**Minimum direct gaps of crystals of space group R3 that contain oxygen**

The table covers 8 crystals of space group R3 that contain oxygen. Its columns give the minimum direct gaps, computed with PBE+U in SIESTA 5.4.2. The structures were relaxed beforehand with PBE. Bear in mind that the mean atomic mass is not a computed value. The formula fixes it.

| crystal | minimum direct gap (eV) | mean atomic mass (u) |
|---|---|---|
| Zn2GeSnO6 | 1.793 | 41.8 |
| MgGeSn2O6 | 2.100 | 43.0 |
| TiCd2GeO6 | 2.299 | 44.1 |
| MgTi2GeO6 | 2.363 | 28.9 |
| TiZn2GeO6 | 3.080 | 34.7 |
| Mg2TiGeO6 | 3.597 | 26.5 |
| MgSi2GeO6 | 3.660 | 24.9 |
| MgTi2ZnO6 | 3.694 | 28.1 |

The largest minimum direct gap belongs to MgTi2ZnO6, with 3.694 eV. The smallest minimum direct gap belongs to Zn2GeSnO6, with 1.793 eV. Compare the mean atomic mass with the minimum direct gap. In most cases the crystal whose mean atomic mass is higher has the smaller minimum direct gap. Compare TiCd2GeO6 and Zn2GeSnO6. TiCd2GeO6 has the higher mean atomic mass, 44.1 u against 41.8 u. But its minimum direct gap, 2.299 eV, is larger than the 1.793 eV of Zn2GeSnO6. 5 crystals in the table contain magnesium. Their mean minimum direct gap is 3.083 eV. The rest average 2.391 eV.